Lattice parameter b, band gap and lattice parameter a of crystals of space group I2_12_12_1 that contain selenium

Below are 11 crystals of space group I2_12_12_1 that contain selenium. For each one the table gives the lattice parameter b, band gap and lattice parameter a, as calculated with PBEsol in VASP.

| crystal | b (Å) | band gap (eV) | a (Å) |
|---|---|---|---|
| Na2MgSeS | 6.330 | 2.4 | 6.315 |
| InAgTeSe | 6.288 | 0.0 | 6.218 |
| AlAgTeSe | 6.182 | 1.0 | 6.043 |
| SnSeS | 5.875 | 1.4 | 5.706 |
| GaAgSeS | 5.872 | 0.6 | 5.675 |
| MgCdSeS | 5.867 | 1.7 | 5.862 |
| LiGaSeS | 5.774 | 2.6 | 5.619 |
| ZnCdSeS | 5.701 | 1.0 | 5.692 |
| TiSeS | 5.506 | 1.0 | 5.472 |
| Zn2SeS | 5.498 | 1.6 | 5.498 |
| AlCuSeS | 5.407 | 1.3 | 5.400 |

On the whole, lattice parameter a and lattice parameter b go together here: where the lattice parameter a is larger, the lattice parameter b is usually larger too. Counterexample: MgCdSeS, lattice parameter a 5.862 Å, lattice parameter b 5.867 Å, against SnSeS, lattice parameter a 5.706 Å, lattice parameter b 5.875 Å. The lattice parameter a is larger for MgCdSeS, the lattice parameter b smaller.